Table of lattice parameter b, lattice parameter c and density of states near the Fermi level: crystals of space group Pmmm

The table below lists the lattice parameter b, lattice parameter c and density of states near the Fermi level of 6 crystals of space group Pmmm, all calculated with SCAN in GPAW.

| crystal | b (Å) | c (Å) | DOS within 0.2 eV of the Fermi level (states/eV per atom) |
|---|---|---|---|
| TiTaW2 | 4.407 | 4.5855 | 1.12 |
| TaVW2 | 4.433 | 4.4288 | 0.86 |
| TiAl3 | 3.942 | 5.4941 | 0.49 |
| TaW2Mo | 4.465 | 4.5069 | 0.39 |
| Al3Ni | 3.550 | 5.6349 | 0.37 |
| Al3Ag | 4.018 | 5.7343 | 0.32 |

The density of states near the Fermi level is highest for TiTaW2 (1.12 states/eV per atom) and lowest for Al3Ag (0.32 states/eV per atom). Taken across the table, the crystals with the larger lattice parameter c mostly show the lower density of states near the Fermi level.

It does not hold for TiTaW2 against TaVW2: lattice parameter c 4.5855 Å against 4.4288 Å, but density of states near the Fermi level 1.12 states/eV per atom against 0.86 states/eV per atom, so the density of states near the Fermi level of TiTaW2 is higher. Taking only the 3 crystals that contain tantalum gives a mean density of states near the Fermi level of 0.79 states/eV per atom. The rest of the table gives 0.39 states/eV per atom.